For 6 point defects in crystals that contain sulfur, we calculated maximum shift of a host atom and outward shift of the neighbours with PET-OMat-S, using UPET 0.3.1. The results are given in the following table.

| crystal | crystal structure | defect | max. shift of a host atom (Å) | mean outward shift of neighbours (Å) |
|---|---|---|---|---|
| Pt4SeS7 | – | Se-on-S antisite (site 3 of 3), sheet, cell of 36 atoms | 0.042 | 0.0 |
| NaYS2 | R-3m | Y-on-Na antisite, cell of 28 atoms | 0.122 | -0.1 |
| Zn2SeS | P3m1 | Zn vacancy (site 4 of 6), cell of 47 atoms | 0.188 | 0.0 |
| Be3Cd3SeS5 | P3m1 | Cd vacancy (site 2 of 3), cell of 35 atoms | 0.231 | -0.2 |
| SnPb3S4 | Cmmm | S vacancy (next to 5 Pb and 1 Sn), cell of 31 atoms | 0.287 | -0.1 |
| ZnIn2S4 | – | S vacancy (next to 3 In and 1 Zn), sheet, cell of 27 atoms | 1.290 | -0.3 |

- Crystals that contain selenium, of which there are 3, show a mean outward shift of the neighbours of -0.1 Å, while the other crystals average -0.2 Å.
- The outward shift of the neighbours and the maximum shift of a host atom tend to move in opposite directions: a larger outward shift of the neighbours usually comes with a smaller maximum shift of a host atom.
- Not every pair follows the rule. For the Zn vacancy in Zn2SeS the outward shift of the neighbours is 0.0 Å and for the Y-on-Na antisite in NaYS2 it is -0.1 Å, yet the maximum shift of a host atom of the Zn vacancy in Zn2SeS (0.188 Å) is larger than that of the Y-on-Na antisite in NaYS2 (0.122 Å).